## Computed density, band gap and mean nearest-neighbour distance for crystals of space group Pm-3m that contain tellurium

We calculated the density, band gap and mean nearest-neighbour distance of 8 crystals of space group Pm-3m that contain tellurium with SCAN, using VASP 6.6.1. The results are given in the table. Mean atomic masses are taken from the formulas, not from the calculations.

```
crystal   density (g/cm³)  band gap (eV)  mean atomic mass (u)  mean nearest-neighbour distance (Å)
Sn3PbTe4              6.9            0.0                134.22                                3.186
Te                    6.7            0.0                127.60                                3.156
Ba4Te3S               4.8            2.1                120.52                                3.459
Cd4Te3S               6.9            0.0                108.06                                2.961
Sr4Te3S               4.5            2.3                 95.67                                3.282
Ca4Te3S               4.0            2.1                 71.90                                3.115
Sr4TeS3               3.9            2.6                 71.78                                3.116
Ca4TeS3               3.1            2.5                 48.01                                2.941
```

Replacing one element by the next in its group does not shift the band gap in a fixed direction: Ca4Te3S 2.1 eV, Sr4Te3S 2.3 eV, Ba4Te3S 2.1 eV. Crystals with a larger band gap mostly have a lower density. Compare Sr4Te3S and Ca4Te3S. The band gap is 2.3 eV for Sr4Te3S and 2.1 eV for Ca4Te3S. The density of Sr4Te3S, 4.5 g/cm³, is nevertheless higher than that of Ca4Te3S, 4.0 g/cm³.